Table of degree of spin polarisation near the Fermi level and Fermi velocity for crystals of three elements

For 6 crystals of three elements, the degree of spin polarisation near the Fermi level and Fermi velocity were calculated with RPBE, using GPAW, and are given in the following table. Before these calculations, the structures were relaxed with PBEsol. The column of mean atomic masses does not derive from the calculations. It follows from the composition given by the formula.

\begin{tabular}{lrrrr}
\hline
crystal & structure & degree of spin polarisation (\%) & mean atomic mass (u) & mean Fermi velocity (×10⁵ m/s) \\
\hline
MnRu2Si & Heusler & 96 & 71.3 & 2.98 \\
CrFeTe2 & P-3m1 & 77 & 90.8 & 4.00 \\
Al2CoPt & P4/mmm & 24 & 77.0 & 6.49 \\
NaNiO2 & R-3m & 100 & 28.4 & 1.34 \\
Co2RhRu & Cmmm & 3 & 80.5 & 3.62 \\
BaMnAu2 & P4/mmm & 43 & 146.6 & 4.71 \\
\hline
\end{tabular}

A higher degree of spin polarisation near the Fermi level goes, as a rule, with a lower Fermi velocity. Of BaMnAu2 and Co2RhRu, it is BaMnAu2 that has the higher degree of spin polarisation near the Fermi level (43 %, against 3 % for Co2RhRu). Its Fermi velocity, however, is higher: 4.71 ×10⁵ m/s against 3.62 ×10⁵ m/s. The degree of spin polarisation near the Fermi level ranges from 3 % for Co2RhRu to 100 % for NaNiO2.